The following 15 crystals of space group P2/m are shown with maximum zone-centre phonon frequency without LO shift and density. The calculations used PET-OMat-S and were run in UPET. The mean atomic mass needs no calculation. The formula alone fixes it. These calculations do not tell whether each crystal can be made. Some of them exist only on paper.

```
crystal       max. phonon at Γ, no LO shift (cm⁻¹)  density (g/cm³)  mean atomic mass (u)
Al5Co                                        395.2            3.654                    32
HfTi7N8                                      611.5            6.557                    39
WTeO6                                        992.5            5.545                    51
HfTiNbVN4                                    628.3            8.471                    53
SiGe3                                        438.8            4.463                    61
Hf3NbO8                                      764.8            8.292                    63
HfNb2MoN4                                    559.1            9.663                    65
ZrNbC                                        621.6            6.899                    65
TiTaAl2                                      320.0            6.889                    71
Lu2Fe3Ru3Si4                                 462.8            8.718                    78
Cd3Ni4Ge3                                    289.1            8.159                    79
Ag2Au3Pd2Si3                                 377.1           10.628                   110
InAu2PdSn4                                   178.7            9.231                   136
MgZnPb6Te8                                   177.3            7.440                   147
ZnSnPb6Te8                                   126.0            7.549                   153
```

Where the mean atomic mass is higher, the maximum zone-centre phonon frequency without LO shift is mostly lower. This does not hold for Hf3NbO8 and Al5Co. Hf3NbO8 has the higher mean atomic mass of the two, 63 u against 32 u. Its maximum zone-centre phonon frequency without LO shift of 764.8 cm⁻¹ is higher than the 395.2 cm⁻¹ of Al5Co. At 992.5 cm⁻¹, the maximum zone-centre phonon frequency without LO shift of WTeO6 is the highest here. The maximum zone-centre phonon frequency without LO shift of ZnSnPb6Te8, 126.0 cm⁻¹, is the lowest. The 4 crystals that contain niobium have a mean maximum zone-centre phonon frequency without LO shift of 643.5 cm⁻¹. The rest average 397.2 cm⁻¹.